The table below lists the maximum atomic spin moment and gap between filled and empty levels of 6 point defects in crystals that contain aluminium, all calculated with r2SCAN in VASP.

```
crystal	crystal structure	defect	max. spin moment of an atom (μB)	gap between filled and empty levels (eV)
Al2Ru	Fddd	25% Mn	2.1	0.00
ScAlN2	Cm	Mg-doped, cell of 24 atoms	0.4	0.09
ScAlO3	Pnma	4.17% As	0.3	0.91
LaAlO3	Cmcm	Zn-doped, cell of 30 atoms	0.2	0.45
AlCuHg2S4	I-4	Au-doped, cell of 40 atoms	0.2	0.00
Al2CdSe4	I-4	Ag-doped, cell of 35 atoms	0.2	0.00
```

The values did not reveal any clear link between the maximum atomic spin moment and the gap between filled and empty levels.